For 16 crystals of space group P3m1, the density of states near the Fermi level and formation energy were calculated with rVV10 using the unnamed code. The results are tabulated below.

```
crystal,DOS within 0.2 eV of the Fermi level (states/eV per atom),formation energy (eV/atom)
HfTiTe2Se2,0.4,-0.928
NbMoTeSe3,0.6,-0.548
ZrWTe2Se2,0.3,-0.513
Pt3Te2Se4,0.3,-0.337
MoSnSe3S,0.4,-0.276
ReMoTe3S,0.7,-0.092
Re2TeSe2S,0.8,-0.021
Si3GeSnC3,0.2,0.005
TiSi2SnC2,0.5,0.134
V3GeSnC3,0.7,0.204
NbSi3Ge2C2,0.4,0.206
Si3Sn2Pb2C3,0.4,0.357
NbSi2C3,0.4,0.476
TaC,0.7,0.556
Si2SnC3,0.2,0.559
GeSn4C3,0.2,0.751
```

No clear tendency linked the density of states near the Fermi level to the formation energy among these crystals. The formation energy of V3GeSnC3 (0.204 eV/atom) was close to that of NbSi3Ge2C2 (0.206 eV/atom). Their density of states near the Fermi level still differed clearly, at 0.7 states/eV per atom against 0.4 states/eV per atom.